Listed here are 7 crystals of space group P3m1 that contain iridium together with their density and maximum atomic spin moment, each obtained from a PBE calculation in GPAW 26.7.0.

| crystal | density (g/cm³) | max. spin moment of an atom (μB) |
|---|---|---|
| CoCuAgIr | 12.50 | 1.9 |
| NiCuIr | 13.65 | 0.6 |
| Ni2Cu3Ir | 11.23 | 0.6 |
| NiCu3PtIr | 13.37 | 0.6 |
| Cu3Pt2Ir | 15.36 | 0.4 |
| Co2NiIr | 12.60 | 1.8 |
| CuAgPtIr | 15.45 | 0.3 |

Taken as a whole, the table shows a tendency for the maximum atomic spin moment to be smaller in crystals whose density is higher. Co2NiIr goes against this trend. Its density is higher than that of Ni2Cu3Ir, 12.60 g/cm³ against 11.23 g/cm³. Yet its maximum atomic spin moment is larger, 1.8 μB against 0.6 μB. Among these crystals, CuAgPtIr has the highest density, at 15.45 g/cm³, and Ni2Cu3Ir the lowest, at 11.23 g/cm³.